### Drude plasma energy, elastic constant C11 and elastic constant C33 for a set of crystals of three elements

The following 7 crystals of three elements were calculated with PBEsol, using GPAW. For each crystal the table shows the Drude plasma energy, elastic constant C11 and elastic constant C33.

```
crystal	Drude plasma energy (eV)	C11 (GPa)	C33 (GPa)
W2MoC3 (P-6m2)	3.63	701.2	954.42
RuMoGe (P-6m2)	4.88	448.0	489.43
ZrWN (P3m1)	4.99	434.1	441.00
AlNiRu (P3m1)	3.39	351.9	439.87
TaSiC2 (P3m1)	3.86	377.4	390.39
AlCu2Ru (P-3m1)	5.75	287.6	330.68
AlNiCu (P3m1)	5.89	230.3	302.77
```

The elastic constant C11 and the elastic constant C33 tend to go together in this table: a higher elastic constant C11 usually comes with a higher elastic constant C33. The trend does not hold for TaSiC2 and AlNiRu. The elastic constant C11 is 377.4 GPa for TaSiC2 and 351.9 GPa for AlNiRu, while the elastic constant C33 is 390.39 GPa and 439.87 GPa respectively, so the elastic constant C33 of TaSiC2 is lower.

The elastic constant C33 is highest for W2MoC3 (954.42 GPa) and lowest for AlNiCu (302.77 GPa). If we separate out the 3 crystals that contain aluminium, their mean elastic constant C33 comes to 357.77 GPa, against 568.81 GPa for the rest.